## Comparing layer spacing, minimum direct gap and ionisation energy across sheets that contain cadmium

This table covers 13 sheets that contain cadmium. For each one it gives the layer spacing, minimum direct gap and ionisation energy. We calculated these with PBE+D3(BJ), using Quantum ESPRESSO 7.5.

```
crystal                      form  layer spacing (Å)  minimum direct gap (eV)  ionisation energy (eV)
ZnCd3Cl8                 2 layers             5.9078                    3.766                   7.879
CdBiClO2                 2 layers             6.0373                    3.068                   7.067
ZnCdCl4                  2 layers             5.8826                    3.903                   7.831
CdHgCl4                  2 layers             5.8763                    2.562                   7.627
CaCdCl4                  2 layers             5.8267                    3.980                   8.017
ZnCd2Cl6                 2 layers             5.8872                    3.857                   7.900
CdF2        turned 180°, F over F             5.0583                    3.595                   8.799
CdCl2                    3 layers             5.8833                    3.701                   7.965
CdI2                     2 layers             6.8461                    2.487                   6.250
ZnCdBr4                  2 layers             6.2849                    3.115                   7.039
ZnCdBr2Cl2               2 layers             6.1208                    3.394                   7.205
CdBr2                    2 layers             6.3387                    3.059                   7.199
CdHgBr4                  2 layers             6.3256                    2.014                   6.937
```

- CdI2 has the largest layer spacing in the table, at 6.8461 Å. CdF2 has the smallest layer spacing, at 5.0583 Å.
- The ionisation energy and the layer spacing tend to move in opposite directions. A crystal with a higher ionisation energy usually has a smaller layer spacing.
- The trend does not hold for ZnCd2Cl6 and CdHgCl4. ZnCd2Cl6 has an ionisation energy of 7.900 eV and CdHgCl4 one of 7.627 eV. Still, the layer spacing of ZnCd2Cl6 is larger: 5.8872 Å against 5.8763 Å.
- CdBr2 and ZnCdBr4 are also an exception. CdBr2 has the higher ionisation energy (7.199 eV against 7.039 eV), but its layer spacing is larger (6.3387 Å against 6.2849 Å).